Calculated band gap on the k-point mesh and net spin moment per atom for crystals of four elements

Values of band gap on the k-point mesh and net spin moment per atom for 12 crystals of four elements follow. They were calculated with r2SCAN in VASP 6.6.1. The structures used here were relaxed with PBE+U in advance. Zero stands for any gap under 0.1 eV. The mean atomic mass column comes from the formula alone.

```
crystal             gap on the k-point mesh (eV)  mean atomic mass (u)  net moment per atom (μB)
Cs2Cr2Sb2O7 (C2/m)                          0.88                 55.79                      0.00
Sr4Mn2TlO9 (Fmm2)                           0.00                 50.55                      0.44
NaMnPbO4 (Cmcm)                             0.66                 49.87                      0.28
CrCuAgO3 (Pnna)                             0.00                 45.23                      0.33
KVAgO3 (Cmcm)                               0.97                 40.98                      0.17
TiFeSbO6 (P4_2nm)                           1.53                 35.72                      0.00
LiNi2AgF6 (Cmcm)                            2.65                 34.62                      0.00
MgNbCoO4 (P4_122)                           0.53                 34.31                      0.29
Mn3NiGeO7 (P6_3)                            0.00                 34.01                      1.25
Ti2FeAgF11 (C2/m)                           0.43                 31.23                      0.27
LiTi2MnF10 (Fdd2)                           0.00                 24.83                      0.29
V3NiP4O16 (Pm)                              0.00                 24.64                      0.04
```

The 4 crystals that contain manganese have a mean net spin moment per atom of 0.56 μB, the others one of 0.14 μB. In most cases a crystal with a larger net spin moment per atom has a smaller band gap on the k-point mesh. The trend does not hold for MgNbCoO4 and V3NiP4O16. MgNbCoO4 has the larger net spin moment per atom, 0.29 μB against 0.04 μB, but its band gap on the k-point mesh is larger, 0.53 eV against 0.00 eV.